Computed net spin moment per atom and Fermi velocity for crystals of space group P-3m1

Here I report calculated net spin moment per atom and Fermi velocity for 9 crystals of space group P-3m1. All values come from LDA calculations carried out in FLEUR MaX-R8.1. For the crystal structures, I relied on a prior relaxation performed with PBEsol.

| crystal | net moment per atom (μB) | mean Fermi velocity (×10⁵ m/s) |
|---|---|---|
| TiVN2 | 0.000 | 2.605 |
| NiCu | 0.181 | 2.567 |
| NiPd | 0.475 | 2.029 |
| NiPt | 0.482 | 2.326 |
| Ni2Pt | 0.537 | 2.790 |
| Ni2Pd | 0.544 | 2.521 |
| MnNiTe2 | 0.771 | 3.609 |
| FeCo2 | 1.642 | 2.415 |
| MnCrTe2 | 1.681 | 2.539 |

I find no clear relation between the Fermi velocity and the net spin moment per atom in this set.